**Ionisation energy, band gap and electron affinity of sheets that contain tin**

Below are 8 sheets that contain tin. The ionisation energy, band gap and electron affinity shown for them are PBE0@PBE results from GPAW 26.7.0. One point on the geometry. The structures come from an earlier relaxation with PBE+D3(BJ).

```
crystal	form	ionisation energy (eV)	band gap (eV)	electron affinity (eV)
SnPbO2	2 layers	4.2	2.492	1.7
Sn2BrN	single layer	5.8	1.452	4.4
SnSe2	3 layers	6.7	1.899	4.8
PtSnSe2S2	single layer	6.9	2.680	4.3
PtSnS4	single layer	7.1	2.748	4.3
Sn2SeS3	3 layers	7.3	2.588	4.7
SnS2	5 layers	7.6	2.892	4.7
Na2SnH6O6	2 layers	7.6	6.213	1.4
```

Now compare the band gap with the ionisation energy. Crystals whose band gap is larger mostly have a higher ionisation energy too. This is a tendency, not a strict rule. Not every pair follows this. For SnPbO2, the band gap is 2.492 eV, above the 1.452 eV of Sn2BrN. But the ionisation energy of SnPbO2 is 4.2 eV, which is lower than the 5.8 eV of Sn2BrN. Na2SnH6O6 has the largest band gap here, 6.213 eV. Sn2BrN has the smallest, 1.452 eV.